Using GPAW 26.7.0 and LDA, we obtained the band gaps of 11 crystals of space group P1, listed in the table that follows. All structures were taken from an earlier relaxation with r2SCAN+D3(BJ). The mean atomic mass in the table is not a calculated quantity. It follows directly from the chemical formula.

```
crystal     mean atomic mass (u)  band gap (eV)
Be4I5Br3                      76          4.495
H2SeO3                        21          4.287
TeH2O3                        30          3.434
P8Se11S                       57          1.655
P8TeSe11                      62          1.480
GeSnSe2S2                     69          1.357
Ge3SnSe4S4                    65          1.342
GeSn3Se4S4                    73          1.271
In4SeS3                       79          1.018
In4Se3S                       91          0.929
HfW2MoSe8                    106          0.000
```

The mean atomic mass and the band gap largely run against each other here: a higher mean atomic mass usually comes with a smaller band gap. One departure concerns Be4I5Br3 and P8TeSe11. With 76 u, Be4I5Br3 has a higher mean atomic mass than P8TeSe11 with 62 u, but its band gap is larger: 4.495 eV compared with 1.480 eV.

The mean band gap is 1.262 eV among the 6 entries that contain sulfur and 2.739 eV among those that do not. The band gap is largest for Be4I5Br3 (4.495 eV) and smallest for HfW2MoSe8 (0.000 eV).